**Computed longitudinal speed of sound, Poisson's ratio and bulk modulus for crystals that contain magnesium**

We ran MACE-MPA-0 in MACE on 14 crystals that contain magnesium. What came out is the longitudinal speed of sound, Poisson's ratio and bulk modulus you see in the table.

```
crystal	longitudinal speed of sound (km/s)	Poisson's ratio	bulk modulus (GPa)
Mg3ZnO4 (Pm-3m)	8.22	0.2369	156.5
Mg6ZnCdS8 (P-1)	6.11	0.2617	70.8
CaMg2WO6 (P2_1/c)	6.37	0.2690	119.6
Mg2GeO4 (P-3m1)	6.91	0.2753	108.0
MgZn3F8 (Immm)	5.88	0.3072	93.0
MgScGaO4 (R3m)	7.57	0.3180	153.2
MgZn2HgTe4 (P-4m2)	3.28	0.3192	38.1
Mg2ZrO4 (spinel)	7.03	0.3217	131.1
MgZnS2 (R3m)	5.67	0.3320	63.0
Mg2CdSe2S (Cmc2_1)	4.34	0.3440	46.6
Mg5Te4S (R3m)	4.15	0.3517	41.2
Mg2ZnCdO4 (Pm)	5.66	0.3545	101.2
Mg2PCl (P-6m2)	5.91	0.3663	52.6
MgSc2Si2O8 (P-3c1)	6.82	0.3679	95.5
```

For the longitudinal speed of sound, the two ends are Mg3ZnO4 at 8.22 km/s and MgZn2HgTe4 at 3.28 km/s. Now compare the bulk modulus with the longitudinal speed of sound. A higher bulk modulus mostly comes with a higher longitudinal speed of sound.

Here's an exception. The bulk modulus of Mg2ZnCdO4, 101.2 GPa, is higher than the 70.8 GPa of Mg6ZnCdS8. Even so, the longitudinal speed of sound of Mg2ZnCdO4 is lower: 5.66 km/s, where Mg6ZnCdS8 has 6.11 km/s. There are 7 crystals here that contain oxygen. On average their longitudinal speed of sound is 6.94 km/s, against 5.05 km/s for the remaining ones. These results say nothing about whether the crystals can be made. Some of them have only been proposed on paper.